The following table gives density of states near the Fermi level and Poisson's ratio for each of 6 crystals that contain zinc, as calculated at the PBE level in GPAW 26.7.0.

```
crystal	structure	DOS within 0.2 eV of the Fermi level (states/eV per atom)	Poisson's ratio
Zn2AgAu	Heusler	0.24	0.40
ZnCu	CsCl type	0.25	0.37
Zn2Pt	antifluorite	0.29	0.45
ZnNi	P4/mmm	0.31	0.32
MnZn	CsCl type	0.51	0.35
LaZn	CsCl type	1.06	0.27
```

When the crystals are compared pairwise, the one with the higher density of states near the Fermi level mostly has the lower Poisson's ratio. Against this trend, Zn2Pt has a higher density of states near the Fermi level than Zn2AgAu (0.29 states/eV per atom versus 0.24 states/eV per atom), and still the Poisson's ratio of Zn2Pt is higher: 0.45 against 0.40. Of all entries, Zn2AgAu shows the lowest density of states near the Fermi level, 0.24 states/eV per atom, and LaZn the highest, 1.06 states/eV per atom.